## Formation energy and band gap of crystals that contain germanium

For 7 crystals that contain germanium, formation energy and band gap were calculated with PBEsol using VASP 6.6.1. The results are tabulated below. Mean atomic masses follow from the chemical formulas and are not results of the calculations.

```
crystal      structure  formation energy (eV/atom)  band gap (eV)  mean atomic mass (u)
ZrSi4GeO12        C222                     -2.7158           4.60                    26
SiGeO4            Pnc2                     -2.2442           3.30                    27
ZrTi3Si2Ge2         Pm                     -0.7775           0.00                    55
Si4Ge7Sn3           Cm                      0.0540           0.00                    70
K2Hg3Ge2S8          C2                     -0.5570           1.44                    72
Pt3IrGe4            Pm                     -0.4869           0.00                   133
Hf4NiPt3Ge4        R3m                     -0.9370           0.79                   137
```

Crystals with a higher formation energy mostly have a smaller band gap. The trend does not hold for K2Hg3Ge2S8 and ZrTi3Si2Ge2. With -0.5570 eV/atom against -0.7775 eV/atom, the formation energy of K2Hg3Ge2S8 is higher, while its band gap, 1.44 eV against 0.00 eV, is larger. Some of these crystals exist only on paper, and calculations of this kind cannot show which of them can be made.